The table below lists the mean nearest-neighbour distance and density of 7 crystals of space group Pbam, as calculated with PET-OMat-S in UPET. The mean atomic mass is included for reference. It is derived from the formula, not from the calculations.

```
crystal,mean atomic mass (u),mean nearest-neighbour distance (Å),density (g/cm³)
Mg3Pd5,75.6,2.6832,7.93
Ta2O5,63.1,1.8718,5.78
Sr2PbO4,63.8,2.3162,6.53
Nb2Pd3Te8,117.4,2.6639,6.81
Nb2O5,38.0,1.8719,3.42
Al3Pt5,132.0,2.5952,14.78
V2O5,26.0,1.7242,2.87
```

A tendency can be seen in the table: a higher mean atomic mass mostly comes with a higher density. An exception is Nb2Pd3Te8. Its mean atomic mass of 117.4 u exceeds the 75.6 u of Mg3Pd5, but its density, 6.81 g/cm³, is lower than that of Mg3Pd5, 7.93 g/cm³. The volume per atom of Nb2Pd3Te8 is 28.6 Å³, whereas that of Mg3Pd5 is 15.8 Å³. This difference outweighs the heavier atoms of Nb2Pd3Te8 and makes it the less dense crystal. Along V2O5 2.87 g/cm³, Nb2O5 3.42 g/cm³, Ta2O5 5.78 g/cm³, where one element descends its group, the density rises steadily.